Computed electron affinity, surface energy and minimum direct gap for films that contain magnesium

This table collects calculated electron affinity, surface energy and minimum direct gap for 14 films that contain magnesium, obtained with PBE in Quantum ESPRESSO 7.5.

```
crystal	crystal structure	film	electron affinity (eV)	surface energy (J/m²)	minimum direct gap (eV)
Mg2Sn(111)	antifluorite	7.9 Å	3.11	0.4	1.080
Mg3PN(100)	Pnma	5.9 Å	2.63	0.9	1.386
MgHgS2(11-20)	R3m	8.3 Å	4.44	0.3	1.681
MgZrN2(11-20)	R-3m	6.4 Å	2.30	2.2	1.757
MgCdSe2(11-20)	P3m1	6.5 Å	3.80	0.3	2.166
MgZnSeS(11-20)	P3m1	16.1 Å	3.81	0.3	2.180
MgZnO2(11-20)	P-6m2	3.5 Å	3.35	1.0	2.762
Mg2SeS(11-20)	R3m	10.3 Å	3.32	0.5	2.804
MgS(001)	rock salt	15.7 Å	2.72	0.4	3.043
MgO(10-10)	P6_3/mmc	12.2 Å	2.20	1.1	3.070
MgSiO3(001)	Pnma	7.2 Å	3.36	1.2	3.286
MgBeO2(11-20)	P3m1	9.1 Å	1.88	0.5	3.517
MgH2(100)	rutile	9.0 Å	2.65	0.5	3.747
MgZnF4(100)	Cmmm	6.7 Å	4.78	0.4	4.503
```

The minimum direct gap ranges from 1.080 eV for Mg2Sn(111) to 4.503 eV for MgZnF4(100). No clear trend links the minimum direct gap to the surface energy here.